## Table of surface energy and mean nearest-neighbour distance for films that contain oxygen

The table lists the surface energy and mean nearest-neighbour distance of 19 films that contain oxygen, all calculated with SevenNet-l3i5 in SevenNet 0.13.0.

\begin{tabular}{lrrrr}
\hline
crystal & crystal structure & film & surface energy (J/m²) & mean nearest-neighbour distance (Å) \\
\hline
ErTaO4(100) & I-4m2 & 8.0 Å & 0.634 & 1.98 \\
LiTaO3(11-20) & R3c & 7.8 Å & 1.214 & 1.92 \\
IrO2(110) & I4\_1/amd & 4.1 Å & 1.158 & 1.94 \\
Ti2S2O(11-20) & P-6m2 & 10.0 Å & 1.056 & 2.18 \\
YScO3(100) & C2/m & 5.8 Å & 0.755 & 2.14 \\
Ga2O3(001) & C2/m & 22.9 Å & 0.985 & 1.88 \\
MgZnO2(11-20) & P3m1 & 6.5 Å & 1.095 & 1.93 \\
HfWO4(010) & Cmmm & 10.5 Å & 0.951 & 2.03 \\
LaInCu2O4(010) & C2/m & 9.1 Å & 0.580 & 1.93 \\
NbNO(001) & P2\_1/c & 5.1 Å & 0.961 & 1.92 \\
MgBe3O4(11-20) & P3m1 & 5.7 Å & 0.588 & 1.62 \\
ScInO3(11-20) & R3c & 10.8 Å & 1.248 & 2.07 \\
Sr2TiSnO6(100) & I4/m & 11.3 Å & 0.977 & 2.06 \\
VO2(001) & rutile & 7.1 Å & 1.297 & 1.86 \\
MgZn3O4(11-20) & R3m & 6.5 Å & 0.982 & 1.93 \\
MgBeO2(11-20) & P3m1 & 4.5 Å & 0.772 & 1.67 \\
Na2LiN3O6(010) & Imm2 & 10.3 Å & 0.186 & 1.52 \\
ZnSnO3(0001) & R-3 & 9.4 Å & 0.333 & 2.00 \\
ZrO2(001) & P2\_1/c & 10.4 Å & 1.201 & 2.03 \\
\hline
\end{tabular}

Of all entries, VO2(001) shows the highest surface energy (1.297 J/m²), while Na2LiN3O6(010) shows the lowest surface energy (0.186 J/m²). We see no clear link between the surface energy and the mean nearest-neighbour distance here.